### Record of volume per atom and Young's modulus for crystals of space group I-4m2

This entry records the volume per atom and Young's modulus of 16 crystals of space group I-4m2. The values came from PET-OMat-S calculations run in UPET 0.3.1.

| crystal | volume per atom (Å³) | Young's modulus (GPa) |
|---|---|---|
| Si6SnC7 | 11.2 | 374 |
| CdCu2O3 | 12.7 | 76 |
| Ni2PdPt | 13.3 | 177 |
| CaMnFeP2 | 14.7 | 179 |
| LaEuV2O8 | 15.2 | 99 |
| MnCoSb | 16.4 | 114 |
| TiAl2Ag | 16.5 | 100 |
| Al3As2N | 18.2 | 137 |
| SrNiCuAs2 | 18.3 | 90 |
| Al2BAsP2 | 18.3 | 132 |
| SrNiAgAs2 | 20.1 | 64 |
| Al2GaSbAs2 | 25.8 | 84 |
| In5As4N | 26.4 | 70 |
| Cd3SeS2 | 27.4 | 45 |
| GaIn2As3 | 27.7 | 70 |
| Ga2TlSb3 | 32.9 | 51 |

Of the crystals in the table, Si6SnC7 had the highest Young's modulus (374 GPa) and Cd3SeS2 the lowest Young's modulus (45 GPa). The table showed a tendency for the volume per atom to be smaller in crystals whose Young's modulus was higher. Against this tendency, the volume per atom of Al3As2N (18.2 Å³) was larger than that of CdCu2O3 (12.7 Å³), even though Al3As2N had the higher Young's modulus (137 GPa against 76 GPa). Another exception was found for Al2BAsP2 and LaEuV2O8. Al2BAsP2 showed a higher Young's modulus than LaEuV2O8, 132 GPa against 99 GPa, while its volume per atom was larger, 18.3 Å³ against 15.2 Å³.